**Calculated minimum optical phonon frequency, elastic constant C13 and Young's modulus for crystals of space group P-3m1**

I ran PET-OMat-S calculations in UPET on 16 crystals of space group P-3m1, and the table below collects their minimum optical phonon frequency, elastic constant C13 and Young's modulus.

| crystal | min. optical phonon at Γ (cm⁻¹) | C13 (GPa) | Young's modulus (GPa) |
|---|---|---|---|
| ZrCo2Si6 | 112.9 | 83.9 | 159 |
| BaCa2S3 | 83.2 | 33.0 | 79 |
| Nb2N3 | 157.7 | 150.1 | 421 |
| ZrHfNbN3 | 70.7 | 200.4 | 316 |
| TiCrWN3 | 59.6 | 237.3 | 238 |
| MnCo2CuGe2 | 97.2 | 85.8 | 111 |
| TiAl2Pt3 | 76.3 | 128.9 | 135 |
| KEuAu2As2 | 45.1 | 16.6 | 51 |
| Cr2Si | 152.4 | 69.3 | 182 |
| CaMg2Bi2 | 52.3 | 19.8 | 51 |
| Zr4BS2N | 95.7 | 97.8 | 241 |
| Sc5FeN6 | 109.6 | 88.7 | 345 |
| Al6NiCu2 | 85.8 | 68.2 | 104 |
| VCr2N3 | 107.3 | 227.2 | 306 |
| CoIr2Si6 | 67.5 | 161.6 | 123 |
| Fe2Co3Pt | 122.7 | 89.1 | 182 |

For elastic constant C13, the range runs from 16.6 GPa for KEuAu2As2 up to 237.3 GPa for TiCrWN3. Crystals with a higher Young's modulus mostly have a higher elastic constant C13 as well, though not in every case.

Compare Sc5FeN6 with CoIr2Si6: Sc5FeN6 has the higher Young's modulus (345 GPa versus 123 GPa), but an elastic constant C13 (88.7 GPa) that is lower than that of CoIr2Si6 (161.6 GPa). Mean elastic constant C13: 166.9 GPa for the 6 crystals that contain nitrogen, 75.6 GPa for all others.